Results for nitrogen interstitials: gap between filled and empty levels and maximum atomic spin moment

We report the calculated gap between filled and empty levels and maximum atomic spin moment of 7 nitrogen interstitials. All values come from LDA runs in SIESTA. The structures used here were obtained from an earlier relaxation with PBE.

| crystal | crystal structure | defect | gap between filled and empty levels (eV) | max. spin moment of an atom (μB) |
|---|---|---|---|---|
| AlIn3N4 | P3m1 | N interstitial, cell of 33 atoms | 0.0 | 0.537 |
| BN | zinc blende | N interstitial, cell of 33 atoms | 0.0 | 0.309 |
| GaN | wurtzite | N interstitial, +3.6% biaxial strain in the (0001) plane, cell of 37 atoms | 0.1 | 0.550 |
| Si3N4 | I-43d | N interstitial, cell of 29 atoms | 0.2 | 0.413 |
| AlGa2N3 | P3m1 | N interstitial, cell of 37 atoms | 0.3 | 0.493 |
| AlN | zinc blende | N interstitial, cell of 55 atoms | 0.5 | 0.595 |
| Li16Nb2N8O | R-3 | N interstitial, cell of 28 atoms | 0.6 | 0.382 |

Knowing the maximum atomic spin moment of a crystal in this table says little about its gap between filled and empty levels.